### Results for crystals of space group P-62m that contain silicon: lattice parameter c and density

This table lists the lattice parameter c and density of 6 crystals of space group P-62m that contain silicon. All values were calculated with SCAN+rVV10 in VASP.

```
crystal  c (Å)  density (g/cm³)
TiNiSi    3.65              5.8
TiCoSi    3.69              5.9
TiPdSi    3.72              7.0
Cu2Si     2.63              7.3
Pd2Si     3.47              9.7
TiIrSi    3.78             10.5
```

Knowing the lattice parameter c of a crystal in this table does not tell you much about its density. TiIrSi has the highest density in the table, at 10.5 g/cm³. TiNiSi has the lowest density, at 5.8 g/cm³.